### Calculated density of states near the Fermi level and maximum atomic spin moment for a set of point defects in crystals that contain cobalt

For 11 point defects in crystals that contain cobalt, the density of states near the Fermi level and maximum atomic spin moment were computed with PBE in GPAW 26.7.0. The table shows them. These values rest on structures relaxed with PBEsol.

| crystal | crystal structure | defect | DOS within 0.4 eV of the Fermi level (states/eV per atom) | max. spin moment of an atom (μB) |
|---|---|---|---|---|
| Fe2CoNiB4 | Pm | 25% Cu | 0.5 | 0.00 |
| Co3Sn2S2 | R-3m | Ge-doped, cell of 28 atoms | 0.6 | 0.21 |
| TiCo2 | cubic Laves | Mo-doped, cell of 24 atoms | 1.4 | 0.23 |
| TiTa2NbCo8 | P3m1 | 12.5% Al | 1.3 | 0.38 |
| Co3Ni3Sb2 | P4mm | 16.7% Cu | 0.8 | 0.66 |
| Co4WMo | F-43m | Co-on-Mo antisite, cell of 24 atoms | 1.5 | 1.25 |
| YCo5 | P6/mmm | 10% Zn | 1.3 | 1.49 |
| CoCu | R-3m | Cu vacancy, cell of 31 atoms | 1.0 | 1.57 |
| Co | fcc | Co vacancy, cell of 26 atoms | 1.2 | 1.68 |
| Co2Ir | CdI2 type | Co-on-Ir antisite, cell of 27 atoms | 1.3 | 1.70 |
| Co2NiPt | P3m1 | 25% Fe | 0.9 | 2.70 |

The maximum atomic spin moment ranges from 0.00 μB for Fe2CoNiB4 with 25% Cu to 2.70 μB for Co2NiPt with 25% Fe. The density of states near the Fermi level does not follow the maximum atomic spin moment in any clear way in this set.